The 11 crystals of space group P3m1 in the following table were each treated with PET-MAD-S 1.6 in UPET, and the table shows the calculated elastic constant C11, minimum optical phonon frequency and Young's modulus.

| crystal | C11 (GPa) | min. optical phonon at Γ (cm⁻¹) | Young's modulus (GPa) |
|---|---|---|---|
| Ge5Pb3 | 59.31 | 18.1 | 17.5 |
| Zn3HgTe2S2 | 84.81 | 18.5 | 60.9 |
| Mg2Hg2TeSe3 | 63.56 | 19.5 | 36.7 |
| ZnBe3Hg2Te6 | 73.43 | 20.8 | 60.5 |
| GeSn2Pb3 | 62.22 | 22.3 | 41.1 |
| Ga4Sb2AsP | 107.29 | 43.0 | 88.7 |
| Ru3SiGe4 | 167.41 | 46.0 | 100.4 |
| Al4Sb2AsP | 106.14 | 47.2 | 85.0 |
| Mg2PBr | 98.26 | 79.1 | 57.3 |
| B4Sb2AsP | 270.61 | 84.8 | 240.9 |
| ZrHfTiN3 | 391.80 | 115.8 | 348.2 |

If the crystals are compared in pairs, the one with the higher elastic constant C11 usually also has the higher Young's modulus. The trend does not hold everywhere. Compare Mg2Hg2TeSe3 and GeSn2Pb3, with an elastic constant C11 of 63.56 GPa and 62.22 GPa respectively. Although Mg2Hg2TeSe3 has the higher elastic constant C11, its Young's modulus of 36.7 GPa is lower than the 41.1 GPa found for GeSn2Pb3. Of the crystals in the table, ZrHfTiN3 has the highest Young's modulus (348.2 GPa) and Ge5Pb3 the lowest Young's modulus (17.5 GPa).